Results for crystals that contain gallium: mean nearest-neighbour distance and density

Calculations with vdW-DF-C09 in SIESTA were carried out for 13 crystals that contain gallium, and the resulting mean nearest-neighbour distance and density are collected below.

```
crystal	mean nearest-neighbour distance (Å)	density (g/cm³)
GaBP2 (P3m1)	2.096	3.695
GaS (P6_3mc)	2.360	3.928
GaSe (zinc blende)	2.668	4.223
Ga2SeS (P-6m2)	2.422	4.492
LiGaGe (half-Heusler)	2.603	4.567
Al2GaInN4 (Pmm2)	1.875	4.862
AlGaIn2Sb3As (Cm)	2.654	5.177
AlGa3AsN3 (P3m1)	2.013	5.314
GaTe (P6_3mc)	2.572	5.391
AlGa5N6 (Cm)	1.940	5.562
Ga2In4Sb5N (P3m1)	2.590	5.647
AlGaIn3N5 (Cm)	2.000	6.159
LaGaO3 (cubic perovskite)	2.103	7.269
```

- At the ends of the range of the density stand LaGaO3 (7.269 g/cm³) and GaBP2 (3.695 g/cm³).
- No clear relation between the mean nearest-neighbour distance and the density is found in this table.
- Nearly equal values of the mean nearest-neighbour distance are found for GaBP2 and LaGaO3 (2.096 Å, 2.103 Å), but the density is clearly different (3.695 g/cm³ against 7.269 g/cm³).